Table of defect formation energy, maximum shift of a host atom and outward shift of the neighbours for point defects in crystals that contain niobium

The table lists the defect formation energy, maximum shift of a host atom and outward shift of the neighbours of 9 point defects in crystals that contain niobium, all calculated with PBE+D3(BJ) in VASP.

| crystal | crystal structure | defect | defect formation energy (eV) | max. shift of a host atom (Å) | mean outward shift of neighbours (Å) |
|---|---|---|---|---|---|
| NbWSeS3 | P3m1 | S-on-W antisite, cell of 24 atoms | 5.25 | 0.140 | 0.070 |
| NbSe2 | P6_3/mmc | Se vacancy (site 2 of 2), cell of 35 atoms | 1.54 | 0.522 | 0.250 |
| Ta3NbS8 | Pmm2 | Ta vacancy (site 3 of 3), cell of 23 atoms | 5.68 | 0.079 | 0.019 |
| TaNbSeS3 | P3m1 | Ta vacancy, cell of 23 atoms | 4.24 | 0.535 | 0.048 |
| NbWTe2S2 | P-6m2 | S vacancy, cell of 23 atoms | 3.14 | 0.427 | 0.153 |
| NbSeS | P-3m1 | S vacancy, cell of 23 atoms | 2.89 | 0.359 | 0.181 |
| Nb3MoSe4S4 | Pm | Se vacancy (site 1 of 4), cell of 23 atoms | 2.83 | 0.278 | 0.058 |
| NbWSe2S2 | P-6m2 | Nb vacancy, cell of 23 atoms | 3.92 | 0.054 | -0.018 |
| TaNbPdS6 | Cm | S vacancy (site 2 of 6), cell of 26 atoms | 2.75 | 0.197 | 0.098 |

Where the defect formation energy was higher, the outward shift of the neighbours was usually smaller. One counterexample was the S-on-W antisite in NbWSeS3, whose defect formation energy of 5.25 eV was higher than that of the Nb vacancy in NbWSe2S2, at 3.92 eV. Its outward shift of the neighbours, 0.070 Å, was nevertheless larger than the -0.018 Å found for the Nb vacancy in NbWSe2S2.

The defects were neutral, and their energies were for atoms exchanged with the pure elements.